Using PBE calculations run in Quantum ESPRESSO, the density, mean nearest-neighbour distance and effective electron mass were determined for 13 crystals that contain aluminium. The results are shown below. The mean atomic mass given in the table is not a calculated result but follows directly from the chemical formula.

```
crystal	structure	density (g/cm³)	mean nearest-neighbour distance (Å)	electron mass (mₑ)	mean atomic mass (u)
LiAlO2	P4_12_12	2.55	1.8187	0.48	16.5
ScAlO3	Cc	2.70	1.8191	0.62	24.0
AlAsO4	P3_221	3.15	1.7243	0.53	27.7
Al2CdS4	I-4	3.01	2.3162	0.26	42.1
AlGaIn2O6	Cm	5.78	1.9297	0.21	42.2
InAlN2	P-4m2	5.38	1.9915	0.14	42.5
AlFe2BiO6	R3	6.53	1.9828	1.72	44.4
Al3SbAsP	Cm	3.48	2.4556	0.34	51.4
Lu2ScAlO6	P4/mmm	7.61	2.0278	0.48	51.8
MgAl2Se4	spinel	4.10	2.5744	0.37	56.3
Al3SbAs2	P3m1	3.80	2.5152	0.09	58.8
Al2GaSb3	P3m1	4.51	2.6906	0.04	81.5
Al2CdTe4	spinel	5.33	2.8332	0.05	96.7
```

Sorting the crystals by mean nearest-neighbour distance reveals a general tendency for the effective electron mass to be smaller where the mean nearest-neighbour distance is larger. Comparing MgAl2Se4 with InAlN2 shows a departure from the tendency: MgAl2Se4 has the larger mean nearest-neighbour distance (2.5744 Å versus 1.9915 Å) but the larger effective electron mass (0.37 mₑ versus 0.14 mₑ).